Below are the volume per atom and bulk modulus of 7 crystals of space group P4/mmm. All values come from PBE calculations run in SIESTA 5.4.2.

```
crystal    volume per atom (Å³)  bulk modulus (GPa)
Cd7Pb                     23.16                60.8
KNa2AuO                   22.97                29.3
ZnHgS2                    19.66                74.8
Li5GaTeN2                 16.33                34.4
SrCuO2                    13.73               110.0
CuRu                      13.13               207.5
FeNi                      11.28               199.1
```

As a rule of thumb for this table, the larger the volume per atom, the lower the bulk modulus, although the trend is not strict. One exception is Cd7Pb compared with KNa2AuO: Cd7Pb has the larger volume per atom of the two (23.16 Å³ against 22.97 Å³), yet its bulk modulus is higher (60.8 GPa against 29.3 GPa). The volume per atom is largest for Cd7Pb (23.16 Å³) and smallest for FeNi (11.28 Å³).